The table below lists the density of states near the Fermi level and distance to the site's neighbours of 13 point defects in crystals that contain titanium. All values were calculated with PBE+D3(BJ) using VASP 6.6.1.

| crystal | crystal structure | defect | DOS within 0.4 eV of the Fermi level (states/eV per atom) | mean distance to neighbours (Å) |
|---|---|---|---|---|
| ZrTiCl6 | P-31m | 16.7% Se | 0.195 | 2.4896 |
| TiMoS4 | P-6m2 | Al-doped, cell of 24 atoms | 0.217 | 2.4197 |
| TiS2 | CdI2 type | 25% Sc, +3% biaxial strain in the (0001) plane | 0.239 | 2.5148 |
| TiSnSe4 | P-3m1 | Zr-doped, cell of 24 atoms | 0.244 | 2.6844 |
| ZrHfTiSe6 | P3m1 | Nb-doped, cell of 36 atoms | 0.267 | 2.6149 |
| HfTi4Se7S3 | P3m1 | 11.1% P | 0.287 | 2.4156 |
| TiMoSe3S | P3m1 | P-doped, cell of 24 atoms | 0.298 | 2.4159 |
| HfTi4Se5S5 | P3m1 | 6.67% As | 0.307 | 2.5273 |
| TiSe2 | CdI2 type | 12.5% P | 0.315 | 2.4301 |
| Ti2Se3S | P3m1 | As-doped, cell of 24 atoms | 0.352 | 2.5550 |
| HfTi4Se10 | P-3m1 | 10% Sb | 0.352 | 2.8935 |
| TiPd2Te4Se2 | P3m1 | P-doped, cell of 36 atoms | 0.464 | 2.4072 |
| TiSnTe4 | P3m1 | Nb-doped, cell of 24 atoms | 0.633 | 2.8220 |

Of all entries, the density of states near the Fermi level of Nb-doped TiSnTe4 is the highest, with 0.633 states/eV per atom. The density of states near the Fermi level of ZrTiCl6 with 16.7% Se is the lowest, with 0.195 states/eV per atom. When the entries are compared, no systematic connection is found between the density of states near the Fermi level and the distance to the site's neighbours.